Selected films with (110) faces that contain carbon: calculated mean nearest-neighbour distance and ionisation energy

This table contains calculated mean nearest-neighbour distance and ionisation energy for 9 films with (110) faces that contain carbon. Method: PBEsol. Code: GPAW 26.7.0.

\begin{tabular}{lrrrr}
\hline
crystal & crystal structure & film & mean nearest-neighbour distance (Å) & ionisation energy (eV) \\
\hline
SiCO4(110) & C222\_1 & 13.3 Å & 1.3977 & 8.58 \\
Si2C(110) & Imma & 6.4 Å & 1.8058 & 4.99 \\
NaC(110) & I4\_1/acd & 4.8 Å & 1.8738 & 4.64 \\
Si3GeC2(110) & C222\_1 & 4.5 Å & 1.9080 & 4.25 \\
Si2GeC(110) & I-42d & 3.5 Å & 1.9355 & 4.98 \\
Si3Ge2C3(110) & Fmm2 & 9.5 Å & 1.9483 & 4.77 \\
TiC(110) & zinc blende & 11.6 Å & 1.9944 & 3.52 \\
Ge3C2(110) & Imm2 & 11.4 Å & 2.0335 & 4.56 \\
HfC(110) & zinc blende & 7.1 Å & 2.1018 & 3.41 \\
\hline
\end{tabular}

- A larger mean nearest-neighbour distance mostly goes with a lower ionisation energy in these crystals.
- Counter to this, Si2GeC(110) combines a larger mean nearest-neighbour distance than NaC(110) (1.9355 Å against 1.8738 Å) with a higher ionisation energy (4.98 eV against 4.64 eV).
- The ionisation energy is highest for SiCO4(110) and lowest for HfC(110), at 8.58 eV and 3.41 eV respectively.